### Crystals that contain arsenic compared by mean nearest-neighbour distance and elastic constant C12

The table lists 16 crystals that contain arsenic with their mean nearest-neighbour distance and elastic constant C12. We calculate all values with PET-MAD-S 1.6+D3(BJ) in UPET. Keep in mind that calculations of this kind cannot tell us whether every crystal here can be made. Some are only known on paper.

```
crystal           mean nearest-neighbour distance (Å)  C12 (GPa)
CdGeAs2 (I-42d)                                  2.48       52.3
In3As2P (P3m1)                                   2.59       43.5
Ga4InAs5 (I-4)                                   2.46       37.2
Y4As2Se3 (P-6m2)                                 2.83       63.0
ZnCdAsI (R3m)                                    2.52       38.9
Al3Sb2As (P3m1)                                  2.56       36.4
Y4As2S3 (P-6m2)                                  2.74       60.8
InAsS4 (I-4)                                     2.22        8.8
Al2SbAs (P-4m2)                                  2.53       23.9
Ga3As2P (P3m1)                                   2.40       40.6
Ga4SbAsP2 (I-4)                                  2.40       48.9
AsTeI (P3m1)                                     2.88       17.0
ZnCdAsI (P3m1)                                   2.58       30.0
TaAs (I4_1md)                                    2.60      110.9
AlAs (wurtzite)                                  2.45       48.8
TiAsCl (P3m1)                                    2.49       29.3
```

The mean nearest-neighbour distance neither rises nor falls in any clear way with the elastic constant C12 here.